Layer spacing and band gap in sheets that contain indium

For 13 sheets that contain indium, the layer spacing and band gap were calculated with rVV10 using the unnamed plane-wave code, and the results are collected in the following table.

| crystal | form | layer spacing (Å) | band gap (eV) |
|---|---|---|---|
| InBiI2Br4 | 2 layers | 6.53 | 1.96 |
| AlIn3Se4 | 2 layers | 4.98 | 1.29 |
| GaInS2 | 3 layers | 7.97 | 0.82 |
| InS | 3 layers | 8.12 | 0.78 |
| GaIn5Se6 | 2 layers | 8.34 | 0.73 |
| Cr3InCl4O4 | 2 layers | 7.84 | 0.67 |
| InSe | 3 layers | 8.46 | 0.52 |
| In2SeS | 4 layers | 8.14 | 0.50 |
| GaInSe2 | 4 layers | 8.17 | 0.31 |
| HfIn2Se3 | 2 layers | 10.68 | 0.30 |
| GaInSbN | 2 layers | 8.78 | 0.00 |
| Zn2In2S5 | 2 layers | 15.52 | 0.00 |
| Al2InP3 | 2 layers | 11.17 | 0.00 |

In general, the layer spacing is smaller where the band gap is larger, with some exceptions. The comparison of InS with Cr3InCl4O4 runs against this pattern. Although InS has a larger band gap (0.78 eV versus 0.67 eV), its layer spacing of 8.12 Å is larger than that of Cr3InCl4O4 (7.84 Å). Another case that runs against the tendency involves GaIn5Se6 and In2SeS. The band gap is larger for GaIn5Se6, at 0.73 eV, than for In2SeS, at 0.50 eV, whereas the layer spacing is larger for GaIn5Se6 (8.34 Å) than for In2SeS (8.14 Å). The layer spacing ranges from 4.98 Å for AlIn3Se4 to 15.52 Å for Zn2In2S5.